### Computed bulk modulus, volume per atom and Debye temperature of selected crystals of four elements

The table lists the bulk modulus, volume per atom and Debye temperature of 10 crystals of four elements, as calculated at the PET-OMAD-S level with UPET.

| crystal | bulk modulus (GPa) | volume per atom (Å³) | elastic Debye temperature (K) |
|---|---|---|---|
| Cs2AgBiI6 (P4/mmm) | 19 | 43.765 | 122.48 |
| Al2InBi2As (Cm) | 45 | 30.285 | 195.82 |
| NbAg3Te2S2 (Cmm2) | 26 | 28.485 | 168.62 |
| AlTlAsP (Pmm2) | 62 | 24.817 | 254.27 |
| Al2Ga2SbAs3 (P-4m2) | 59 | 24.303 | 307.23 |
| AlGaInP3 (Imm2) | 75 | 21.892 | 364.84 |
| AlGa3Ag4S8 (C2) | 69 | 20.883 | 255.74 |
| LaYV2O8 (I-4) | 130 | 12.521 | 440.94 |
| Ti2NbCN2 (I4mm) | 268 | 9.949 | 781.21 |
| Mg4AlInB12 (Immm) | 164 | 9.559 | 753.33 |

Crystals with a higher Debye temperature tend to have a higher bulk modulus as well. Al2Ga2SbAs3 goes against this: its Debye temperature is higher than that of AlTlAsP (307.23 K against 254.27 K), yet its bulk modulus is lower (59 GPa against 62 GPa).

When the crystals are divided according to whether they contain silver, mean Debye temperatures of 182.28 K (for the 3 that do) and 442.52 K (for the others) are found. The highest Debye temperature in the table is found for Ti2NbCN2 (781.21 K), and the lowest for Cs2AgBiI6 (122.48 K).

Such calculations leave open whether all of these crystals can be produced, and some of them exist only on paper.